Computed lattice parameter a, density and formation energy of crystals of space group P-4m2

For 8 crystals of space group P-4m2, the lattice parameter a, density and formation energy were computed with the unnamed plane-wave code using r2SCAN+SOC. The values are collected in the table below. Strictly speaking, the mean atomic mass is not an outcome of the calculations but a consequence of the composition given by the formula.

| crystal | a (Å) | density (g/cm³) | mean atomic mass (u) | formation energy (eV/atom) |
|---|---|---|---|---|
| In3AgAs2Se2 | 4.29 | 5.573 | 95.0 | -0.4567 |
| RhIrMo6 | 4.96 | 11.836 | 108.9 | -0.0499 |
| Sc3AgAs2Se2 | 4.32 | 4.099 | 68.8 | -1.1300 |
| Al3AgAs2Se2 | 3.99 | 4.332 | 62.1 | -0.6670 |
| TiAl2W5 | 5.01 | 13.736 | 127.6 | -0.1298 |
| Al2W5Mo | 4.98 | 14.476 | 133.6 | -0.0973 |
| TaAl2W5 | 5.01 | 15.306 | 144.3 | -0.1190 |
| NbAl2W5 | 5.02 | 14.142 | 133.3 | -0.1181 |

Within this set, RhIrMo6 shows the highest formation energy and Sc3AgAs2Se2 the lowest. Broadly speaking, formation energy and density move together: the crystals whose formation energy is higher mostly show a higher density. The tendency is not without exceptions. Thus RhIrMo6 has a higher formation energy than TaAl2W5 (-0.0499 eV/atom against -0.1190 eV/atom), yet its density is lower: 11.836 g/cm³ compared with 15.306 g/cm³. Averaged over the 3 crystals that contain selenium, the formation energy is -0.7512 eV/atom, whereas the others average -0.1028 eV/atom.